### Volumes per atom of crystals that contain hafnium

For 10 crystals that contain hafnium I calculated the volumes per atom with MACE-MPA-0, running the calculations in MACE. The table lists the results. The column with the mean atomic mass comes from the formulas, not from the calculations.

```
crystal,mean atomic mass (u),volume per atom (Å³)
HfTaNb2N4 (R-3m),75.16,11.19
HfTa2C3 (P-3m1),96.07,11.53
HfTa2N3 (P-6),97.07,11.67
HfGa4Si2GeO14 (Cm),36.83,11.81
Hf2VWO8 (C2/m),59.98,12.28
HfFe2O4 (spinel),50.60,12.56
ZrHf2TiO8 (P2),52.01,13.82
HfNbPb2O6 (P4/mmm),78.18,14.14
BaHf2SnO6 (Amm2),70.90,14.80
Hf3Ta (Pmm2),179.11,21.26
```

I could not find a clear link between the mean atomic mass and the volume per atom in these data. I find the largest volume per atom for Hf3Ta (21.26 Å³) and the smallest volume per atom for HfTaNb2N4 (11.19 Å³).